### The densities of states near the Fermi level of crystals that contain molybdenum

We look at the densities of states near the Fermi level of 8 crystals that contain molybdenum. The numbers are calculated, not measured. The method is r2SCAN, and the program is VASP 6.6.1. The atomic positions and cells had already been relaxed with LDA. The mean atomic mass is not a calculated result. It follows directly from the formula.

\begin{tabular}{lrrr}
\hline
crystal & structure & mean atomic mass (u) & DOS within 0.2 eV of the Fermi level (states/eV per atom) \\
\hline
WMoSi3Ge & P4mm & 72.78 & 0.074 \\
RuMoSi3Ge & P4mm & 58.98 & 0.394 \\
CrWMo2N4 & P-3m1 & 60.47 & 0.430 \\
W3Mo2 & C2/m & 148.68 & 0.454 \\
W2Mo & Cmme & 154.54 & 0.460 \\
VCo2MoSb4 & P-6m2 & 93.97 & 0.615 \\
Mn3Mo3Sn2 & Pm & 86.26 & 0.681 \\
Cr3MoN2 & Imm2 & 46.66 & 0.697 \\
\hline
\end{tabular}

The range of the density of states near the Fermi level runs from 0.074 states/eV per atom for WMoSi3Ge to 0.697 states/eV per atom for Cr3MoN2. For these crystals, the mean atomic mass and the density of states near the Fermi level appear unrelated. The mean density of states near the Fermi level is 0.354 states/eV per atom for the 4 crystals that contain tungsten. It is 0.597 states/eV per atom for the others.